## Point defects in crystals that contain titanium: defect formation energy, density of states near the Fermi level, outward shift of the neighbours and maximum shift of a host atom

The following table holds calculated defect formation energy, density of states near the Fermi level, outward shift of the neighbours and maximum shift of a host atom for 6 point defects in crystals that contain titanium. The unnamed code was used with PBEsol for all of them.

| crystal | crystal structure | defect | defect formation energy (eV) | DOS within 0.4 eV of the Fermi level (states/eV per atom) | mean outward shift of neighbours (Å) | max. shift of a host atom (Å) |
|---|---|---|---|---|---|---|
| TiSi2 | Cmcm | Ti vacancy, cell of 29 atoms | 3.0 | 0.3 | -0.09 | 0.17 |
| Ti3PtSi4 | Pm | Pt vacancy, cell of 31 atoms | 1.6 | 0.6 | -0.22 | 0.86 |
| TiNbAl12W2 | Pmmm | Al vacancy (site 1 of 6), cell of 31 atoms | 1.0 | 0.2 | -0.04 | 0.09 |
| Hf3TiN4 | C2/m | N vacancy (site 4 of 5), cell of 47 atoms | 3.3 | 0.4 | 0.03 | 0.07 |
| Ti3NbSi3Ge | Pm | Si vacancy (site 2 of 3), cell of 31 atoms | 2.4 | 0.7 | -0.03 | 0.11 |
| Hf2Ti2C3N | R-3m | N vacancy, cell of 31 atoms | 2.8 | 0.2 | 0.08 | 0.09 |

The maximum shift of a host atom and the outward shift of the neighbours tend to move in opposite directions. There may be exceptions. Not every pair follows the trend. For the Si vacancy in Ti3NbSi3Ge, the maximum shift of a host atom is 0.11 Å and the outward shift of the neighbours is -0.03 Å. For the Al vacancy in TiNbAl12W2, they are 0.09 Å and -0.04 Å. So the Si vacancy in Ti3NbSi3Ge has the larger maximum shift of a host atom but the larger outward shift of the neighbours. Averaged over the 3 crystals that contain silicon, the outward shift of the neighbours is -0.11 Å. Averaged over the others, it is 0.02 Å. The largest outward shift of the neighbours in the table belongs to the N vacancy in Hf2Ti2C3N, at 0.08 Å. The smallest belongs to the Pt vacancy in Ti3PtSi4, at -0.22 Å. Each defect is neutral. Its energy assumes that atoms are exchanged with the pure elements.